# Calculated mean nearest-neighbour distance, density, minimum optical phonon frequency and maximum zone-centre phonon frequency without LO shift for crystals that contain selenium

This table covers 10 crystals that contain selenium. It shows mean nearest-neighbour distance, density, minimum optical phonon frequency and maximum zone-centre phonon frequency without LO shift. These were computed with PET-MAD-S 1.6, using UPET.

```
crystal      structure  mean nearest-neighbour distance (Å)  density (g/cm³)  min. optical phonon at Γ (cm⁻¹)  max. phonon at Γ, no LO shift (cm⁻¹)
AgAu3Se2          R-3m                               2.7292           11.368                               21                                   148
Cd5Se4S           Immm                               2.7915            6.756                               32                                   216
CdSnTeSe        P4/mmm                               2.9915            6.569                              -67                                   108
LiBiSe2           R-3m                               2.8693            6.394                               55                                   227
GeSb2Te2Se2       Imm2                               2.7003            5.730                             -107                                   223
W2MoSe9          P-3m1                               2.4343            5.554                              -62                                   320
ZrSnSe4           Imma                               2.7004            5.384                               37                                   252
Y2GaInSe6        P-3m1                               2.7650            4.804                              -45                                   275
Ba3SeS2          P-6m2                               3.2228            4.503                               53                                   242
MgAlSe2I          P2/m                               2.6021            4.031                               48                                   387
```

As a rule, a higher density comes with a lower maximum zone-centre phonon frequency without LO shift. The rule is not strict. The tendency does not hold for W2MoSe9 and Ba3SeS2. The density is 5.554 g/cm³ for W2MoSe9 and 4.503 g/cm³ for Ba3SeS2. The maximum zone-centre phonon frequency without LO shift is 320 cm⁻¹ for W2MoSe9 and 242 cm⁻¹ for Ba3SeS2, so higher for W2MoSe9. The highest maximum zone-centre phonon frequency without LO shift in the table belongs to MgAlSe2I. The lowest belongs to CdSnTeSe.

The table lists phonon frequencies. Negative numbers here mark imaginary frequencies. These show that the structure is unstable in this form.